## Calculated lattice parameter b and lattice parameter c for crystals of space group Pbcn

Calculated lattice parameter b and lattice parameter c for 6 crystals of space group Pbcn (PBEsol, SIESTA). The mean atomic mass is not a calculated result but follows from the formula.

| crystal | b (Å) | c (Å) | mean atomic mass (u) |
|---|---|---|---|
| MgH2 | 5.42 | 4.9158 | 8.8 |
| TiO2 | 5.50 | 4.8881 | 26.6 |
| GeO2 | 5.38 | 4.8239 | 34.9 |
| CaCl2 | 7.55 | 6.8725 | 37.0 |
| SnO2 | 5.76 | 5.2792 | 50.2 |
| Mo2C | 6.02 | 5.1882 | 68.0 |

The lattice parameter c broadly follows the lattice parameter b: a larger lattice parameter b usually comes with a larger lattice parameter c. The trend fails for TiO2 and MgH2. Although the lattice parameter b of TiO2 is larger (5.50 Å, against 5.42 Å), its lattice parameter c is smaller, at 4.8881 Å against 4.9158 Å. For the 3 entries that contain oxygen, the mean lattice parameter c comes to 4.9971 Å, against 5.6588 Å for the others. The largest lattice parameter c in the table is that of CaCl2 (6.8725 Å), the smallest that of GeO2 (4.8239 Å).